In the table, 18 crystals of three elements are given with their transverse speed of sound, volume per atom and elastic constant C33, which were obtained from PET-OMAD-S calculations in UPET.

```
crystal            transverse speed of sound (km/s)  volume per atom (Å³)  C33 (GPa)
TiNbB4 (P6/mmm)                               6.166                   8.7      394.5
LiZnH2 (P4/mmm)                               2.636                   9.0       68.5
Mg3ZnO4 (P4/mmm)                              5.051                   9.5      290.9
ScAlN2 (R3m)                                  4.351                  12.3      324.3
LuAsO4 (I4_1/amd)                             2.882                  13.1      311.9
NbGaC2 (P3m1)                                 2.838                  13.4      221.2
Hf3Si3N8 (P-6)                                2.793                  13.4      350.5
SrCu2Si2 (I4/mmm)                             3.333                  16.8      162.3
RbIO3 (R3m)                                   1.918                  17.8       41.7
Al6P5N (P31m)                                 4.128                  18.3      187.3
Li2GaPb (P4/mmm)                              1.621                  18.5       55.5
GaIn2S3 (P-3m1)                               1.968                  20.9       55.4
Si14GePb (P-42m)                              3.587                  21.1      122.1
GaAl3As4 (P-4m2)                              2.990                  22.9       98.5
Zn3HgSe4 (P3m1)                               1.912                  23.9      113.9
KLuS2 (R-3m)                                  2.004                  24.1       67.7
Sr2CaSe3 (P-3m1)                              2.533                  28.2       73.0
Ge2SnPb2 (R3m)                                1.288                  32.2       64.8
```

- A tendency can be seen for the transverse speed of sound to be higher in crystals whose elastic constant C33 is higher.
- This does not hold for every pair. Hf3Si3N8 has a higher elastic constant C33 than Al6P5N (350.5 GPa against 187.3 GPa), but a lower transverse speed of sound (2.793 km/s against 4.128 km/s).
- The mean elastic constant C33 is 287.4 GPa for the 3 crystals that contain nitrogen and 142.8 GPa for all others.